For this report I calculated the electron affinity and minimum direct gap of 14 films that contain nitrogen, using PBEsol in GPAW, and the results are gathered in the table below.

\begin{tabular}{lrrrr}
\hline
crystal & crystal structure & film & electron affinity (eV) & minimum direct gap (eV) \\
\hline
Al3InN4(010) & Cm & 6.4 Å & 3.9 & 1.798 \\
GaInN2(11-20) & P3m1 & 6.7 Å & 4.6 & 0.993 \\
Sc2Al3InN6(10-10) & P31m & 4.9 Å & 2.8 & 1.628 \\
Al4N3F3(100) & C2 & 8.1 Å & 3.3 & 1.550 \\
KCSN(010) & Pbcm & 16.4 Å & 1.9 & 4.124 \\
RbAsC2N2(100) & – & 9 Å, As at the surface & 2.4 & 2.339 \\
HfWN2O2(010) & Pc & 15.1 Å & 5.0 & 1.635 \\
BN(110) & zinc blende & 6.4 Å & 4.4 & 2.511 \\
TaNO(001) & C2/m & 6.4 Å & 4.2 & 1.957 \\
AlBPN(010) & Cm & 6.1 Å & 3.8 & 1.235 \\
Al3In2N5(001) & – & 10 Å, In at the surface & 1.7 & 1.581 \\
Sr2CN2Cl2(010) & C2/m & 4.2 Å & 1.9 & 3.382 \\
Ca2HN(10-10) & P-3m1 & 9.0 Å & 1.3 & 1.300 \\
Si4AsN3O2(110) & – & 9 Å, As at the surface & 4.6 & 1.486 \\
\hline
\end{tabular}

The electron affinity is largest for HfWN2O2(010), at 5.0 eV, and smallest for Ca2HN(10-10), at 1.3 eV. Knowing the minimum direct gap of a crystal in this table does not say much about its electron affinity. Although the minimum direct gap of Sc2Al3InN6(10-10) (1.628 eV) is very close to that of HfWN2O2(010) (1.635 eV), the electron affinity is quite different: 2.8 eV against 5.0 eV.